## Results for crystals of space group P3m1: bulk modulus, elastic constant C11, Young's modulus and band gap

Runs with PBE in CP2K 2026.2 give the bulk modulus, elastic constant C11, Young's modulus and band gap of 8 crystals of space group P3m1 shown below.

| crystal | bulk modulus (GPa) | C11 (GPa) | Young's modulus (GPa) | band gap (eV) |
|---|---|---|---|---|
| Cd3Te2Se | 37.2 | 58 | 36.00 | 0.211 |
| Hg2SeS | 45.4 | 66 | 38.46 | 0.000 |
| GaIn2Sb2N | 47.8 | 71 | 52.49 | 0.000 |
| ZnCd2SeS2 | 52.7 | 80 | 51.48 | 0.556 |
| InSbAsN | 62.9 | 90 | 51.59 | 0.000 |
| ScGaAsN | 87.0 | 168 | 99.22 | 0.568 |
| TiMoSeS | 149.5 | 219 | 223.42 | 0.000 |
| GaBPN | 154.7 | 334 | 283.30 | 0.444 |

Sorted by band gap, the crystals show no clear pattern in elastic constant C11. Measured band gaps are usually larger than those calculated with PBE.